Below are calculated values of the Fermi velocities for 9 crystals of two elements. The method is r2SCAN+rVV10, and the program is VASP. The crystal structures had been relaxed with PBEsol before these calculations. The mean atomic mass is not a result of the calculations. It follows from the formula.

| crystal | structure | mean Fermi velocity (×10⁵ m/s) | mean atomic mass (u) |
|---|---|---|---|
| LiO | P4_2/mmc | 4.189 | 11 |
| MgTi | R-3m | 2.742 | 36 |
| YB2 | P6/mmm | 6.530 | 37 |
| Ni3Si | Cu3Au type | 1.710 | 51 |
| AlAg | Cmmm | 10.621 | 67 |
| TaCo3 | Cu3Au type | 3.008 | 89 |
| WGe2 | I4/mmm | 4.745 | 110 |
| Pt2Mo | Immm | 5.662 | 162 |
| InPt3 | Cu3Au type | 4.184 | 175 |

Knowing the mean atomic mass of a crystal here says little about its Fermi velocity. Of all crystals in the table, AlAg has the highest Fermi velocity, at 10.621 ×10⁵ m/s. The lowest Fermi velocity belongs to Ni3Si, at 1.710 ×10⁵ m/s.